**Transverse speed of sound and estimated Vickers hardness of crystals of space group P31m**

The table covers 7 crystals of space group P31m. Its columns give the transverse speed of sound and estimated Vickers hardness, as calculated with MACE-MPA-0+D3(BJ) in MACE.

| crystal | transverse speed of sound (km/s) | estimated Vickers hardness (GPa) |
|---|---|---|
| Al2InSi3C3N3 | 5.242 | 17 |
| Al5GaN6 | 5.332 | 16 |
| Al5InP6 | 3.739 | 6 |
| Al3Ga3Sb2As3P | 2.735 | 5 |
| Ga6As5N | 2.438 | 5 |
| AlIn2Si3C3N3 | 4.416 | 15 |
| Al3Ga3SbAs3P2 | 2.895 | 5 |

The table shows a tendency. The higher the estimated Vickers hardness, the higher the transverse speed of sound, in most cases. Al2InSi3C3N3 goes against this tendency when set beside Al5GaN6. Its estimated Vickers hardness is higher (17 GPa against 16 GPa). Its transverse speed of sound is lower (5.242 km/s against 5.332 km/s). The table holds 3 crystals that contain arsenic. The mean estimated Vickers hardness is 5 GPa for these and 14 GPa for the rest.